Crystals of three elements: minimum direct gaps

To get a feel for how such data can be read, we start from a table of 10 crystals of three elements. Their minimum direct gaps were calculated with r2SCAN in GPAW. Before these calculations, the crystal structures had already been relaxed with a different method, PBE. One column needs no calculation at all: the mean atomic mass comes straight from the formula of each crystal.

```json
[
  {"crystal": "KBH4 (F-43m)", "minimum direct gap (eV)": 6.81, "mean atomic mass (u)": 8.99},
  {"crystal": "CaTiO3 (R3m)", "minimum direct gap (eV)": 3.55, "mean atomic mass (u)": 27.19},
  {"crystal": "CaTiO3 (cubic perovskite)", "minimum direct gap (eV)": 2.79, "mean atomic mass (u)": 27.19},
  {"crystal": "MgZnO2 (Pmn2_1)", "minimum direct gap (eV)": 2.21, "mean atomic mass (u)": 30.42},
  {"crystal": "AlGa2N3 (P-3m1)", "minimum direct gap (eV)": 2.98, "mean atomic mass (u)": 34.74},
  {"crystal": "LaAlO3 (P3m1)", "minimum direct gap (eV)": 3.15, "mean atomic mass (u)": 42.78},
  {"crystal": "AlInS3 (R32)", "minimum direct gap (eV)": 2.09, "mean atomic mass (u)": 47.60},
  {"crystal": "K2NiAs2 (Cmcm)", "minimum direct gap (eV)": 0.32, "mean atomic mass (u)": 57.35},
  {"crystal": "ScBiO3 (P3m1)", "minimum direct gap (eV)": 1.66, "mean atomic mass (u)": 60.39},
  {"crystal": "Ga5SbAs4 (Cm)", "minimum direct gap (eV)": 0.28, "mean atomic mass (u)": 77.01}
]
```

As a rule of thumb for this table, a larger minimum direct gap mostly comes with a lower mean atomic mass, even if not every pair of crystals follows it. The comparison of LaAlO3 with CaTiO3 (cubic perovskite) goes against the trend. Although LaAlO3 has the larger minimum direct gap of the two, 3.15 eV rather than 2.79 eV, its mean atomic mass is higher: 42.78 u against 27.19 u. Of all the crystals listed, KBH4 has the largest minimum direct gap (6.81 eV) and Ga5SbAs4 the smallest (0.28 eV).